This table covers 9 single layers. For each one it gives the ionisation energy and band gap. We calculated these with LDA, using Quantum ESPRESSO. The crystal structures were relaxed with rev-vdW-DF2 before these calculations.

```
crystal    ionisation energy (eV)  band gap (eV)
Si3H                         4.74           0.79
GeS                          5.16           1.53
SnBiSbTe4                    5.24           0.65
SiC                          5.28           2.48
WS2                          5.95           1.87
TlF                          6.05           3.49
BN                           6.12           4.55
ZnCl2                        7.99           4.32
MoO3                         8.74           1.62
```

The ionisation energy is highest for MoO3, at 8.74 eV. It is lowest for Si3H, at 4.74 eV. The ionisation energy and the band gap tend to rise together. A crystal with a higher ionisation energy usually has a larger band gap too. Compare MoO3 with TlF. The ionisation energy is higher for MoO3 (8.74 eV) than for TlF (6.05 eV). But the band gap of MoO3 (1.62 eV) is smaller than that of TlF (3.49 eV). WS2 and TlF have almost the same ionisation energy, 5.95 eV and 6.05 eV. But their band gap is clearly different: 1.87 eV for WS2 and 3.49 eV for TlF.